# Computed density and elastic constant C12 of selected crystals that contain barium

For each of 18 crystals that contain barium, the table lists the density and elastic constant C12. These are computed values, obtained with PET-OMAD-S as implemented in UPET.

| crystal | structure | density (g/cm³) | C12 (GPa) |
|---|---|---|---|
| BaMg2Si2 | I4/mmm | 3.46 | 18.90 |
| BaAl4 | I4/mmm | 3.55 | 33.26 |
| BaCl2 | fluorite | 3.63 | 23.30 |
| Ba3Sc2S6 | I4/mmm | 3.91 | 44.20 |
| Ba2PCl | R-3m | 4.14 | 19.37 |
| BaB6 | Pm-3m | 4.38 | 27.88 |
| Ba2LaSbS6 | Fm-3m | 4.44 | 27.56 |
| BaAlGeH | P3m1 | 4.76 | 31.29 |
| Ba2CaReS6 | I4/m | 4.82 | 44.52 |
| BaGeF6 | R-3m | 4.87 | 38.28 |
| BaZn | R-3m | 5.27 | 13.21 |
| Ba2ZrTiO6 | Fm-3m | 6.26 | 92.09 |
| BaO | NiAs type | 6.32 | 68.08 |
| Ba2ZnTeO6 | Fm-3m | 6.84 | 98.21 |
| BaSnO3 | cubic perovskite | 7.19 | 80.77 |
| BaZrAg2Sb4 | P4mm | 7.65 | 55.05 |
| BaIr2P2 | I4/mmm | 9.97 | 92.76 |
| BaPt2 | cubic Laves | 14.16 | 89.44 |

As a rule, the elastic constant C12 is higher where the density is higher, though the rule is not strict. The tendency does not hold for BaZn and BaAl4. With 5.27 g/cm³ against 3.55 g/cm³, BaZn has the higher density, but with 13.21 GPa against 33.26 GPa, its elastic constant C12 is lower. No crystal in the table exceeds the density of BaPt2, which is 14.16 g/cm³, and none falls below that of BaMg2Si2, which is 3.46 g/cm³.